## Calculated elastic constant C44, elastic constant C13, mean nearest-neighbour distance and Debye temperature of crystals of three elements

For 8 crystals of three elements, the table gives the elastic constant C44, elastic constant C13, mean nearest-neighbour distance and Debye temperature, all calculated in the unnamed code at the r2SCAN level.

```
crystal	C44 (GPa)	C13 (GPa)	mean nearest-neighbour distance (Å)	elastic Debye temperature (K)
GeSn4Te5 (R-3m)	49.96	32.27	3.133	238.2
CuInS2 (I-42d)	39.76	63.34	2.356	289.1
Nb2SiC (P4/mmm)	84.29	81.26	2.415	579.4
Zr2SnC (P6_3/mmc)	96.10	88.42	2.511	442.8
TiAlCu (I4mm)	112.47	109.38	2.594	493.9
VSiC2 (P3m1)	74.12	129.22	1.903	780.4
AgPt2Ru (P3m1)	35.68	143.80	2.705	272.9
ZrTaN2 (P-6m2)	140.75	160.56	2.224	585.9
```

GeSn4Te5 comes out on top for mean nearest-neighbour distance with 3.133 Å, while VSiC2 sits at the bottom with 1.903 Å. In most cases, the crystals with a higher Debye temperature show a smaller mean nearest-neighbour distance. Not every pair fits. The Debye temperature of TiAlCu is higher than that of CuInS2 (493.9 K against 289.1 K), and still the mean nearest-neighbour distance of TiAlCu is larger (2.594 Å against 2.356 Å).